Calculated density and volume per atom for crystals of space group R3m

We ran PBEsol calculations in the unnamed plane-wave code on 14 crystals of space group R3m, and the table shows the resulting density and volume per atom. While the other values are calculated, the mean atomic mass is read off from the composition given by the formula.

```json
[
  {"crystal": "AlSbO3", "density (g/cm³)": 5.8, "volume per atom (Å³)": 11.3, "mean atomic mass (u)": 39},
  {"crystal": "Si3Ge4C", "density (g/cm³)": 4.3, "volume per atom (Å³)": 18.8, "mean atomic mass (u)": 48},
  {"crystal": "Cu4PbP10", "density (g/cm³)": 4.7, "volume per atom (Å³)": 18.2, "mean atomic mass (u)": 51},
  {"crystal": "Al7SbAs6", "density (g/cm³)": 3.8, "volume per atom (Å³)": 23.7, "mean atomic mass (u)": 54},
  {"crystal": "Al2In3P5", "density (g/cm³)": 3.9, "volume per atom (Å³)": 23.3, "mean atomic mass (u)": 55},
  {"crystal": "Al4GaSbAs4", "density (g/cm³)": 4.2, "volume per atom (Å³)": 23.9, "mean atomic mass (u)": 60},
  {"crystal": "Si2GeSn", "density (g/cm³)": 4.3, "volume per atom (Å³)": 24.0, "mean atomic mass (u)": 62},
  {"crystal": "TiWCO", "density (g/cm³)": 10.4, "volume per atom (Å³)": 10.3, "mean atomic mass (u)": 65},
  {"crystal": "GaIn6P7", "density (g/cm³)": 4.7, "volume per atom (Å³)": 24.6, "mean atomic mass (u)": 70},
  {"crystal": "Si3GeSn4", "density (g/cm³)": 4.8, "volume per atom (Å³)": 27.2, "mean atomic mass (u)": 79},
  {"crystal": "Cd2SbCl", "density (g/cm³)": 4.9, "volume per atom (Å³)": 32.3, "mean atomic mass (u)": 96},
  {"crystal": "Al2BiSb", "density (g/cm³)": 5.2, "volume per atom (Å³)": 30.5, "mean atomic mass (u)": 96},
  {"crystal": "MnCd4Te4Se", "density (g/cm³)": 5.7, "volume per atom (Å³)": 32.1, "mean atomic mass (u)": 109},
  {"crystal": "SnPbTeS", "density (g/cm³)": 7.2, "volume per atom (Å³)": 28.2, "mean atomic mass (u)": 121}
]
```

Cd2SbCl shows the largest volume per atom in this set, 32.3 Å³, and TiWCO the smallest, 10.3 Å³. Crystals with a larger volume per atom mostly have a higher mean atomic mass as well, although the trend is not strict. The tendency does not hold for Al7SbAs6 and TiWCO. Although the volume per atom of Al7SbAs6 is larger (23.7 Å³ against 10.3 Å³), its mean atomic mass is lower than that of TiWCO (54 u against 65 u). The calculations cannot confirm that all of these crystals can be produced, and some of them have so far existed only on paper.